Here we report the density and volume per atom for 10 crystals of space group Pmmn that contain oxygen, all calculated with PET-MAD-S 1.6 using UPET.

```
crystal  density (g/cm³)  volume per atom (Å³)
MgCo2O4             5.17                 9.453
MgCu2O3             5.56                 9.927
HfTiO4              7.63                10.535
CdCo2O4             6.61                10.562
CaCo2O4             4.95                10.641
ZrHfO4              8.24                11.208
ZrSnO4              6.65                11.395
V2O5                3.34                12.915
Ta2O5               7.59                13.803
Nb2O5               4.50                14.019
```

The volume per atom varies without any clear dependence on the density. Mean atomic mass (u) divided by volume per atom (Å³) gives density in u/Å³, and the factor 1.6605 turns this into g/cm³.

MgCo2O4 shows the smallest volume per atom (9.453 Å³), while Nb2O5 shows the largest (14.019 Å³). HfTiO4 and Ta2O5 have nearly the same density (7.63 g/cm³ and 7.59 g/cm³) but clearly different volumes per atom (10.535 Å³ and 13.803 Å³). The volume per atom follows no steady trend as one element moves down its group: V2O5 12.915 Å³, Nb2O5 14.019 Å³, Ta2O5 13.803 Å³.